# Table of density of states near the Fermi level and maximum atomic spin moment for point defects in crystals that contain oxygen

The table below lists density of states near the Fermi level and maximum atomic spin moment for 12 point defects in crystals that contain oxygen, calculated with WC in SIESTA 5.4.2. Before these calculations, all structures were relaxed with r2SCAN.

| crystal | crystal structure | defect | DOS within 0.4 eV of the Fermi level (states/eV per atom) | max. spin moment of an atom (μB) |
|---|---|---|---|---|
| TiV3O8 | Cmmm | Cl-doped, cell of 24 atoms | 0.4 | 1.204 |
| Ba2AlOsO6 | Fm-3m | La-doped, cell of 30 atoms | 0.3 | 1.462 |
| TiVO4 | P-42_1m | Bi-doped, cell of 24 atoms | 0.3 | 0.909 |
| CoPtO2 | R-3m | 14.3% Ni | 0.4 | 1.011 |
| RuO2 | Pa-3 | Cr-doped, cell of 24 atoms | 0.6 | 2.293 |
| VO2 | Pnma | Fe-doped, cell of 24 atoms | 0.6 | 3.374 |
| LiNiP2O7 | C2 | P vacancy, cell of 32 atoms | 0.3 | 1.574 |
| TaNb2VO8 | Cmm2 | O vacancy (site 2 of 4), cell of 23 atoms | 0.5 | 2.248 |
| Ba2NbFeO6 | P4/mmm | Cu interstitial, cell of 31 atoms | 0.2 | 3.590 |
| SrRuO3 | Imma | F-doped, cell of 30 atoms | 0.5 | 1.198 |
| Cr2NiO4 | spinel | Cr-on-Ni antisite, cell of 28 atoms | 0.5 | 3.123 |
| LaNiO3 | R-3c | Sr-doped, cell of 40 atoms | 0.6 | 0.000 |

Sorting by density of states near the Fermi level does not bring the maximum atomic spin moments into any recognisable order.